Computed band gaps for a set of crystals of space group R-3 that contain oxygen

We start with 10 crystals of space group R-3 that contain oxygen. Their band gaps were calculated with PBE in CP2K, and the table shows the results. Before these calculations, the structures had been relaxed with another method, r2SCAN. The column with the mean atomic mass follows from the formula alone, not from the calculations. Measured band gaps are usually larger than those calculated with PBE.

```
crystal    band gap (eV)  mean atomic mass (u)
La2TiPbO6            2.1                    63
CaLa2TiO6            3.3                    46
MnGeO3               1.3                    35
AgNbO3               2.3                    50
La2TiZnO6            3.1                    49
MgTiO3               3.6                    24
TiMnO3               1.5                    30
La2TiSnO6            1.2                    54
MnSnO3               0.3                    44
TiZnO3               3.0                    32
```

The band gap ranges from 0.3 eV for MnSnO3 up to 3.6 eV for MgTiO3. The band gap and the mean atomic mass seem to vary independently in this set of crystals, with no clear pattern linking them. It helps to split the table in two. Of the crystals, 3 contain manganese, and their mean band gap is 1.0 eV, whereas the other crystals have a mean of 2.7 eV.